VASP calculations with AM05 gave the minimum direct gap and effective hole mass of the 11 crystals of four elements in the table. Relaxation of the structures had been done earlier, with PBEsol. The mean atomic mass is given by the formula rather than calculated.

| crystal | structure | minimum direct gap (eV) | mean atomic mass (u) | hole mass (mₑ) |
|---|---|---|---|---|
| Cs2Sn2BrCl5 | Cmmm | 0.51 | 76.0 | 0.06 |
| TlPbI2Br | P2_1/m | 1.75 | 149.1 | 0.37 |
| YSc2InN4 | P2/m | 0.69 | 43.7 | 0.40 |
| Ti2SnPb3O9 | Cmmm | 2.39 | 65.3 | 0.50 |
| Al2GaBN4 | P3m1 | 3.30 | 23.8 | 0.72 |
| Sr3Zr2TiO9 | Cmmm | 2.82 | 42.5 | 1.39 |
| ScAl2GaO6 | R3 | 4.84 | 26.5 | 1.63 |
| NaInRe2O8 | I-4 | 1.95 | 53.2 | 1.78 |
| La2TaNbO8 | P2 | 3.64 | 56.6 | 1.90 |
| LuScSi2O7 | C2 | 4.94 | 35.3 | 2.60 |
| LiZr2BiO6 | R3 | 3.19 | 49.4 | 2.96 |

In this table, a larger minimum direct gap usually comes with a larger effective hole mass. The tendency fails for Al2GaBN4 compared with NaInRe2O8. Its minimum direct gap is larger (3.30 eV against 1.95 eV), but its effective hole mass is smaller (0.72 mₑ against 1.78 mₑ). A further exception is ScAl2GaO6 compared with LiZr2BiO6. The minimum direct gap of ScAl2GaO6 (4.84 eV) is larger than that of LiZr2BiO6 (3.19 eV), but its effective hole mass (1.63 mₑ) is smaller than that of LiZr2BiO6 (2.96 mₑ).